## Density of states at the Fermi level and maximum atomic spin moment of crystals that contain gallium

This table gives density of states at the Fermi level and maximum atomic spin moment for 6 crystals that contain gallium. Calculations done in the unnamed plane-wave code at the r2SCAN level. Relaxation was done separately, with PBE.

| crystal | structure | DOS at the Fermi level (states/eV per atom) | max. spin moment of an atom (μB) |
|---|---|---|---|
| AlGaFe2 | P4/mmm | 1.024 | 2.151 |
| Mn5Al2Ga3 | C2/m | 0.473 | 2.910 |
| Al2Ga3Fe5 | C2/m | 0.573 | 2.589 |
| Ti2GaCuO6 | P4/mmm | 0.507 | 0.155 |
| Mn2AlGa | Pmmm | 0.479 | 2.812 |
| Mn6GaAuC2 | P4/mmm | 0.432 | 3.013 |

The density of states at the Fermi level of AlGaFe2 is the highest here, 1.024 states/eV per atom. That of Mn6GaAuC2 is the lowest, 0.432 states/eV per atom. Where the maximum atomic spin moment is larger, the density of states at the Fermi level is mostly lower. AlGaFe2 and Ti2GaCuO6 go against this. Maximum atomic spin moment: 2.151 μB for AlGaFe2, 0.155 μB for Ti2GaCuO6. Density of states at the Fermi level: 1.024 states/eV per atom for AlGaFe2, 0.507 states/eV per atom for Ti2GaCuO6. So AlGaFe2 has the larger maximum atomic spin moment but the higher density of states at the Fermi level. Mean density of states at the Fermi level for the 3 crystals that contain manganese: 0.461 states/eV per atom. For the rest: 0.701 states/eV per atom.